## Single layers that contain tellurium: mean nearest-neighbour distance and density of states near the Fermi level

Here are 8 single layers that contain tellurium with their mean nearest-neighbour distance and density of states near the Fermi level. The values come from AM05 calculations run in SIESTA.

| crystal | mean nearest-neighbour distance (Å) | DOS within 0.2 eV of the Fermi level (states/eV per atom) |
|---|---|---|
| HfSnTe2Se2 | 2.740 | 0.260 |
| HfNbTe2Se2 | 2.685 | 0.514 |
| HfMoTe2Se2 | 2.643 | 0.601 |
| ReTe2 | 2.703 | 0.793 |
| MoTe2 | 2.730 | 0.222 |
| Zr2HfPtTe8 | 2.811 | 0.360 |
| HfTiTe2Se2 | 2.653 | 0.309 |
| NbTe2 | 2.807 | 1.074 |

At the top end for density of states near the Fermi level is NbTe2 with 1.074 states/eV per atom. At the bottom is MoTe2 with 0.222 states/eV per atom. As far as this table goes, the mean nearest-neighbour distance doesn't follow the density of states near the Fermi level in any consistent way. Split the table by whether the crystals contain hafnium: the 5 that do average 0.409 states/eV per atom in density of states near the Fermi level, the others 0.696 states/eV per atom.